Calculations with PBEsol+D3(BJ) in GPAW provide the minimum direct gaps of the 16 crystals that contain antimony compiled below. Before these calculations, all structures were relaxed with PBEsol. Mean atomic masses were determined from the formulas and are not computed results.

| crystal | structure | minimum direct gap (eV) | mean atomic mass (u) |
|---|---|---|---|
| GaAlSb2 | P3m1 | 0.18 | 85.06 |
| AlGaInSb3 | Imm2 | 0.21 | 96.13 |
| AlIn2SbP2 | Imm2 | 0.31 | 73.39 |
| Al2GaSb2As | I-4m2 | 0.39 | 73.69 |
| BiSbTe2Se2 | Cm | 0.42 | 123.98 |
| Al2SbAs | R3m | 0.43 | 62.66 |
| Ba4Sb2O | I4/mmm | 0.53 | 115.55 |
| Al3Ga2InSb6 | Cm | 0.57 | 88.81 |
| Al2Ga2SbAs3 | Pm | 0.60 | 67.49 |
| Al4SbAs2P | Pm | 0.62 | 51.31 |
| Al3SbAs2 | P3m1 | 0.66 | 58.76 |
| Al3InSbAs3 | Cm | 0.85 | 67.79 |
| B3Sb2P | P3m1 | 1.01 | 51.15 |
| Al6SbAsP4 | Cm | 1.04 | 40.21 |
| Al3SbAsP | Imm2 | 1.10 | 51.43 |
| Cs3Sb2Cl9 | P321 | 2.22 | 68.66 |

The smallest minimum direct gap in the table is that of GaAlSb2 (0.18 eV), and the largest minimum direct gap is that of Cs3Sb2Cl9 (2.22 eV). For the majority of entries, a higher mean atomic mass is accompanied by a smaller minimum direct gap. Cs3Sb2Cl9 and Al4SbAs2P run counter to this trend. The mean atomic mass is 68.66 u for Cs3Sb2Cl9 and 51.31 u for Al4SbAs2P, whereas the minimum direct gap is 2.22 eV and 0.62 eV, so that the minimum direct gap of Cs3Sb2Cl9 is larger despite its higher mean atomic mass.